### The volume per atom and formation energy of crystals that contain nitrogen

The table lists the volume per atom and formation energy of 10 crystals that contain nitrogen, all calculated with SCAN+rVV10 in VASP 6.6.1.

```
crystal,volume per atom (Å³),formation energy (eV/atom)
TiN (NiAs type),9.786,-1.819
Zr2Ti2C3N (R-3m),11.384,-1.240
Ca2MgSbN (P4/mmm),20.542,-1.108
Al2GaInN4 (P3m1),11.805,-0.985
TiTa2N (P4/nmm),13.846,-0.921
Zr2Mo2C3N (R-3m),11.454,-0.537
AlBPN (Pmc2_1),10.659,-0.461
AlTlPN (Pmc2_1),17.940,-0.291
ZnCN2 (R-3m),10.429,-0.154
Cd2HgC3N6 (C2/m),13.347,0.119
```

Ca2MgSbN has the largest volume per atom in the table, 20.542 Å³, and TiN has the smallest, at 9.786 Å³. Knowing the formation energy of a crystal here says little about its volume per atom.